Defect formation energy, maximum shift of a host atom and outward shift of the neighbours of point defects in crystals that contain antimony

The table below lists the defect formation energy, maximum shift of a host atom and outward shift of the neighbours of 8 point defects in crystals that contain antimony, calculated with PET-OMAD-S in UPET.

| crystal | crystal structure | defect | defect formation energy (eV) | max. shift of a host atom (Å) | mean outward shift of neighbours (Å) |
|---|---|---|---|---|---|
| AlGa2Sb2As | Imm2 | As-on-Sb antisite (next to 4 Ga), cell of 30 atoms | -0.336 | 0.14 | -0.1 |
| Al2In3Sb4As | Cm | In-on-Al antisite (next to 4 Sb), cell of 30 atoms | 0.142 | 0.12 | 0.1 |
| Sb4Te5Se | – | Sb-on-Te antisite (site 1 of 3), sheet, cell of 20 atoms | 0.574 | 0.19 | -0.1 |
| Bi5SbTe9 | – | Bi-on-Te antisite (site 7 of 9), sheet, cell of 30 atoms | 0.773 | 0.13 | -0.1 |
| GaSb | wurtzite | Ga vacancy, cell of 35 atoms | 1.696 | 0.40 | -0.4 |
| AlGaSbP | R3m | Al-on-P antisite, cell of 28 atoms | 2.073 | 0.14 | 0.1 |
| Ga2SbAs | P-4m2 | Ga vacancy, cell of 31 atoms | 2.075 | 0.52 | -0.4 |
| ScPdSb | half-Heusler | Pd-on-Sc antisite, cell of 24 atoms | 3.134 | 0.05 | 0.1 |

There is a broad tendency for the outward shift of the neighbours to move opposite to the maximum shift of a host atom, so that a larger maximum shift of a host atom mostly comes with a smaller outward shift of the neighbours. Compare the Al-on-P antisite in AlGaSbP with the Bi-on-Te antisite in Bi5SbTe9. The former has the larger maximum shift of a host atom, 0.14 Å against 0.13 Å, but its outward shift of the neighbours is larger, 0.1 Å against -0.1 Å. The largest maximum shift of a host atom in the set belongs to the Ga vacancy in Ga2SbAs (0.52 Å), and the smallest belongs to the Pd-on-Sc antisite in ScPdSb (0.05 Å). The 4 crystals that contain gallium have a mean maximum shift of a host atom of 0.30 Å, while the remaining ones average 0.12 Å.

All defects are treated as neutral, with energies given for atoms exchanged with the pure elements.